For 13 films that contain zinc, the following table gives the electron affinity, surface energy, ionisation energy and band gap as calculated with PBEsol in Quantum ESPRESSO.

```
crystal	crystal structure	film	electron affinity (eV)	surface energy (J/m²)	ionisation energy (eV)	band gap (eV)
ZnCdTe2(11-20)	R3m	4.4 Å	3.212	0.2	5.38	2.172
Zn2HgTe2Se(11-20)	P3m1	4.3 Å	3.505	0.2	5.39	1.888
LiZnPS4(100)	I-4	11.4 Å	3.708	0.3	6.26	2.550
MgZn2Se3(010)	Imm2	12.2 Å	4.067	0.4	6.03	1.960
ZnSiS3(010)	Cc	11.1 Å	4.298	0.5	6.02	1.727
Zn2TeS(11-20)	P3m1	4.0 Å	2.945	0.2	5.88	2.931
ZnBeO2(110)	I-42d	9.0 Å	3.643	1.2	6.39	2.746
ZnHgSeS(11-20)	P3m1	6.1 Å	4.330	0.3	5.85	1.520
TiZnO3(0001)	R-3	13.8 Å	3.319	0.6	6.44	3.123
ZnCdO2(11-20)	R3m	5.0 Å	4.645	0.8	5.70	1.059
MgZn3CdSe5(11-20)	R3m	8.2 Å	3.917	0.4	5.85	1.934
MgZn2CdS4(11-20)	P3m1	7.8 Å	3.759	0.4	6.27	2.511
Mg4ZnO5(001)	Immm	14.9 Å	2.761	2.3	4.66	1.897
```

Averaged over the 4 crystals that contain oxygen, the surface energy is 1.2 J/m², compared with 0.3 J/m² for the rest. Across the table, the ionisation energy gives no clear indication of the surface energy.